## Computed elastic constant C44, elastic constant C11 and elastic constant C33 for crystals of space group I-42m

We collect here the elastic constant C44, elastic constant C11 and elastic constant C33 of 18 crystals of space group I-42m. PET-OMat-S calculations in UPET provide every value.

```
crystal     C44 (GPa)  C11 (GPa)  C33 (GPa)
Re3P               71      440.8        385
AlCd2AgO4          32      127.4        104
Ag2HgSiTe4         19       49.8         49
CaBe3O4            51      256.0        127
LiGa2CuTe4         23       53.0         54
B4AsP3            159      296.2        295
ScZn2CuSe4         24       70.4         75
HfCoCu2Se4         17       79.2         75
Ga2InCuTe4          2       42.4         25
Zr2HfVO8           15      346.3        273
GaCu2AgSe4         17       71.9         65
In4As3P            36       74.6         75
Li2Cu2SnS4         20       70.8         56
TiCoCu2Se4         15       79.6         76
Cu2HgGeTe4         26       61.7         58
NaAlHg2S4          21       64.4         45
Ga2NiSe4           15       46.0         44
NaZn2AlTe4         16       46.5         43
```

The elastic constant C33 ranges from 25 GPa for Ga2InCuTe4 to 385 GPa for Re3P. The table shows a tendency for the elastic constant C11 to increase along with the elastic constant C33. LiGa2CuTe4 and NaAlHg2S4 run against this trend: LiGa2CuTe4 has the higher elastic constant C33 (54 GPa against 45 GPa), yet its elastic constant C11 is lower, 53.0 GPa against 64.4 GPa. The comparison of ScZn2CuSe4 with GaCu2AgSe4 gives a further counterexample. Here ScZn2CuSe4 has the higher elastic constant C33 (75 GPa against 65 GPa), and its elastic constant C11 nonetheless is lower (70.4 GPa against 71.9 GPa). A mean elastic constant C33 of 252 GPa characterizes the 3 crystals that contain phosphorus, while the remaining crystals average 78 GPa.